For 7 crystals of space group Pm, the band gaps were calculated with PBE+D2 in Quantum ESPRESSO. The values are collected in the following table. Before these calculations, all structures were relaxed with PBEsol. Unlike the other columns, the mean atomic mass is obtained from the formula rather than from the calculations.

<table>
<tr><th>crystal</th><th>mean atomic mass (u)</th><th>band gap (eV)</th></tr>
<tr><td>Mg2Cd2TeSeS2</td><td>68.02</td><td>0.939</td></tr>
<tr><td>In4SbAs2P</td><td>95.23</td><td>0.000</td></tr>
<tr><td>AlIn3As2N2</td><td>68.66</td><td>0.000</td></tr>
<tr><td>Li4H8Br3ClO4</td><td>18.75</td><td>4.712</td></tr>
<tr><td>ZrTi3Si4</td><td>43.40</td><td>0.000</td></tr>
<tr><td>Cd4TeSeS2</td><td>90.04</td><td>0.245</td></tr>
<tr><td>Li4H8BrCl3O4</td><td>14.30</td><td>5.252</td></tr>
</table>

A crystal with a higher mean atomic mass usually has a smaller band gap, with some exceptions. The trend does not hold for Cd4TeSeS2 and ZrTi3Si4. Although the mean atomic mass of Cd4TeSeS2 is higher, at 90.04 u compared with 43.40 u, its band gap is larger: 0.245 eV against 0.000 eV.